We calculated the mean nearest-neighbour distance and density of 10 crystals that contain ruthenium with PBE in GPAW 26.7.0, and the results are listed below.

```
crystal,structure,mean nearest-neighbour distance (Å),density (g/cm³)
IrRu3O8,Cmmm,1.96,8.10
NiRuSi2,Pmn2_1,2.36,6.87
Al4CoRu,R-3m,2.47,4.63
LaRu2P2,I4/mmm,2.52,7.50
Al3CoNiRu,P4mm,2.52,6.62
Al2CoRu,P4mm,2.53,6.99
CdNi2Ru,Heusler,2.62,9.90
Ru11W,R32,2.65,12.88
Ru3Re,P6_3/mmc,2.67,14.54
TaRu,CsCl type,2.75,14.64
```

On the whole, crystals with a higher density also have a larger mean nearest-neighbour distance, though not every pair follows this. IrRu3O8 goes against this: its density is higher than that of Al3CoNiRu (8.10 g/cm³ against 6.62 g/cm³), yet its mean nearest-neighbour distance is smaller (1.96 Å against 2.52 Å).